For 13 crystals that contain sulfur I computed the band gap and formation energy using HSE06 as implemented in VASP. The values are collected below. The column with mean atomic mass is taken from the formula, not from any calculation.

| crystal | mean atomic mass (u) | band gap (eV) | formation energy (eV/atom) |
|---|---|---|---|
| ZnCu3S4 (P-43m) | 48 | 0.00 | -0.24 |
| ZnCd3Se3S (Amm2) | 84 | 1.54 | -0.76 |
| SrS3 (Aea2) | 46 | 2.18 | -1.12 |
| Pb2SeS (P-3m1) | 131 | 0.80 | -0.58 |
| MgS (zinc blende) | 28 | 4.54 | -1.55 |
| ZnAl4As4S (R3m) | 51 | 2.20 | -0.70 |
| Ga2TeS2 (I4_1md) | 66 | 3.08 | -0.68 |
| Sr2CaS3 (P-3m1) | 52 | 3.42 | -2.29 |
| AlGaTeS2 (P4_3) | 58 | 3.25 | -0.84 |
| Al2CuAuS4 (I-4) | 55 | 2.54 | -0.83 |
| Ga4Te2Se3S (Cm) | 80 | 2.62 | -0.64 |
| SrBiAsS6 (P312) | 63 | 0.80 | -0.26 |
| Cu2HgSnSe3S (Cm) | 89 | 0.52 | -0.39 |

As a rule, a higher formation energy goes with a smaller band gap in this table. Ga2TeS2 does not fit this: its formation energy is higher than that of SrS3 (-0.68 eV/atom against -1.12 eV/atom), yet its band gap is larger (3.08 eV against 2.18 eV). Ga4Te2Se3S and ZnCd3Se3S are another exception: Ga4Te2Se3S has the higher formation energy (-0.64 eV/atom against -0.76 eV/atom), yet its band gap is larger (2.62 eV against 1.54 eV). The formation energy ranges from -2.29 eV/atom for Sr2CaS3 to -0.24 eV/atom for ZnCu3S4. The 3 crystals that contain strontium have a mean formation energy of -1.22 eV/atom, the others one of -0.72 eV/atom.

Some of these crystals exist only on paper, and calculations like these do not show which of them can be made.